Crystals that contain nitrogen: effective electron mass and band gap

Calculations with PBE in Quantum ESPRESSO gave the effective electron mass and band gap of 10 crystals that contain nitrogen, which are collected in the table. The structures used were those relaxed previously with LDA, a separate method. Mean atomic masses follow from the formulas alone and are not part of the computed results.

```
crystal           electron mass (mₑ)  mean atomic mass (u)  band gap (eV)
InAlN2 (P3m1)                   0.16                    42          1.043
GaN (wurtzite)                  0.19                    42          2.121
Sc2AlInN4 (Pmmm)                0.28                    36          0.852
Al5GaN6 (P31m)                  0.30                    24          3.931
ScAl2InN4 (Pmmm)                0.34                    34          2.053
ScAlN2 (R-3m)                   0.34                    25          0.487
YScGaN3 (P3m1)                  0.35                    41          0.771
YScInN3 (P3m1)                  0.48                    48          1.179
Sc2AlInN4 (P2/m)                0.50                    36          1.436
Si5PbN8 (Pm)                    0.57                    33          1.701
```

No clear connection between the effective electron mass and the mean atomic mass is apparent in these data. Among these crystals the effective electron mass is largest for Si5PbN8 (0.57 mₑ) and smallest for InAlN2 (0.16 mₑ).